Using VASP with PBEsol, we computed the density, mean nearest-neighbour distance and minimum direct gap of 11 crystals that contain selenium. The table summarizes the results.

| crystal | structure | density (g/cm³) | mean nearest-neighbour distance (Å) | minimum direct gap (eV) |
|---|---|---|---|---|
| Mg3Zn5Se8 | Pm | 4.5 | 2.4656 | 1.641 |
| MgCd3Se2S2 | Cmm2 | 4.7 | 2.5153 | 1.176 |
| Na2Cd3Se4 | P-43m | 4.6 | 2.7057 | 0.905 |
| Ga2SeS2 | Imm2 | 4.2 | 2.3224 | 0.718 |
| Mg2BeCd4Se7 | R3m | 4.8 | 2.5196 | 0.962 |
| Rb2AlInSe4 | I-42m | 4.6 | 2.6919 | 2.100 |
| Rb2SeBr6 | Fm-3m | 4.2 | 2.8218 | 1.954 |
| Mg3Pb2SeS4 | Imm2 | 4.2 | 2.5766 | 1.254 |
| Ge6Te2Se3S | Pm | 5.8 | 2.6842 | 0.174 |
| Zn5Hg3SeS7 | P3m1 | 5.9 | 2.3718 | 0.272 |
| Pb5Se4S | R-3m | 8.3 | 3.0221 | 0.173 |

Comparing mean nearest-neighbour distance with density across the table reveals no clear pattern. In this set, the mean nearest-neighbour distance is largest for Pb5Se4S (3.0221 Å) and smallest for Ga2SeS2 (2.3224 Å).

As with all such calculations, it remains open whether all of these crystals can be made. Several exist only on paper.